**Crystals that contain selenium and their calculated minimum direct gaps**

Calculations with rVV10 in Quantum ESPRESSO give the minimum direct gaps for the 8 crystals that contain selenium in the table below. The crystal structures used here had been relaxed beforehand with r2SCAN. The mean atomic mass column is read off the formula of each crystal and was not calculated.

```
crystal             minimum direct gap (eV)  mean atomic mass (u)
Cd2SeS (Pmn2_1)                         0.5                    84
Ge2TeSe (Cm)                            0.6                    88
Mg3Zn3Te5Se (P3m1)                      0.8                    82
CuBSe2 (I-42d)                          1.5                    58
Pb2TeSe (Cm)                            0.6                   155
Cd4SeS3 (Pm)                            0.7                    78
Zn4SeS3 (Pm)                            1.6                    55
CaSe (rock salt)                        2.9                    60
```

As a rule of thumb, a larger minimum direct gap goes with a lower mean atomic mass in this table, with some exceptions. Pb2TeSe and Cd2SeS go against this. Although Pb2TeSe has the larger minimum direct gap of the two (0.6 eV and 0.5 eV), its mean atomic mass of 155 u is higher than the 84 u of Cd2SeS.

The minimum direct gap ranges from 0.5 eV for Cd2SeS up to 2.9 eV for CaSe. Averaged over the 3 crystals that contain tellurium, the minimum direct gap is 0.7 eV, compared with 1.4 eV for the remaining crystals.